The following table gives calculated band gap, lattice parameter b and lattice parameter c for 7 crystals of space group Cc that contain germanium. The calculations used r2SCAN as implemented in the unnamed code.

```
crystal     band gap (eV)    b (Å)  c (Å)
NiPd3Ge4              0.0  11.3454   7.09
Ni3PdGe4              0.0  10.8681   6.87
Si3GeSn2N8            2.5  14.3192   5.94
ZrSi3Ge2N8            3.5  14.2299   5.93
HfSi3Ge2N8            3.5  14.1905   5.92
Si3Ge2SnN8            3.3  14.1125   5.88
Si3Ge3N8              3.9  13.8458   5.77
```

Where the lattice parameter c is larger, the band gap is usually smaller. Take ZrSi3Ge2N8 and Si3Ge2SnN8. The lattice parameter c of ZrSi3Ge2N8 is larger, 5.93 Å against 5.88 Å, but its band gap, 3.5 eV, is larger than that of Si3Ge2SnN8, 3.3 eV. The lattice parameter c ranges from 5.77 Å for Si3Ge3N8 to 7.09 Å for NiPd3Ge4.